# Films with (100) faces: electron affinity, minimum direct gap and ionisation energy

For 7 films with (100) faces, electron affinity, minimum direct gap and ionisation energy were computed at the PBE level using Quantum ESPRESSO and are summarized in the table. All structures had been relaxed with LDA prior to these calculations.

| crystal | crystal structure | film | electron affinity (eV) | minimum direct gap (eV) | ionisation energy (eV) |
|---|---|---|---|---|---|
| ZrO2(100) | P4_2/nmc | 10.7 Å | 2.13 | 3.5 | 5.6 |
| TiSnO4(100) | I-4m2 | 7.6 Å | 4.13 | 3.3 | 7.0 |
| HfO2(100) | P4_2/nmc | 8.8 Å | 1.75 | 3.2 | 5.0 |
| B3PN2(100) | Imm2 | 8.3 Å | 4.30 | 1.9 | 5.9 |
| HfGeO4(100) | Cmmm | 12.9 Å | 6.45 | 1.4 | 7.9 |
| ZnGeN2(100) | Pna2_1 | 13.5 Å | 4.26 | 1.1 | 5.4 |
| Sc2GeTe2Se2(100) | Imm2 | 8.3 Å | 4.04 | 0.5 | 4.4 |

The electron affinity ranges from 1.75 eV for HfO2(100) to 6.45 eV for HfGeO4(100). A larger electron affinity is mostly accompanied by a higher ionisation energy. Compared with TiSnO4(100), B3PN2(100) has a larger electron affinity (4.30 eV against 4.13 eV), while its ionisation energy is lower (5.9 eV against 7.0 eV).